The defect formation energy and maximum shift of a host atom given here for 7 fluorine interstitials are results of SevenNet-0 calculations carried out with SevenNet.

```
crystal,crystal structure,defect,defect formation energy (eV),max. shift of a host atom (Å)
Ge3N4,I-43d,"F interstitial, cell of 29 atoms",1.282,0.2
Ge,I4_1/amd,"F interstitial, +1% biaxial strain in the (001) plane, cell of 33 atoms",-1.678,0.0
SiO2,P1,"F interstitial, cell of 25 atoms",-0.152,1.2
GaInSb2,P-4m2,"F interstitial, cell of 33 atoms",-1.815,0.1
Zr3HfS8,P1,"F interstitial, cell of 25 atoms",-2.373,1.3
CdS,wurtzite,"F interstitial, cell of 37 atoms",-1.733,0.2
BaTiO3,Amm2,"F interstitial, cell of 31 atoms",0.283,1.9
```

The maximum shift of a host atom and the defect formation energy do not appear to be related in any clear way here. The F interstitial in BaTiO3 has the largest maximum shift of a host atom of the table, 1.9 Å, and the F interstitial in Ge the smallest, 0.0 Å. The defects are neutral, and their energies refer to atoms exchanged with the pure elements.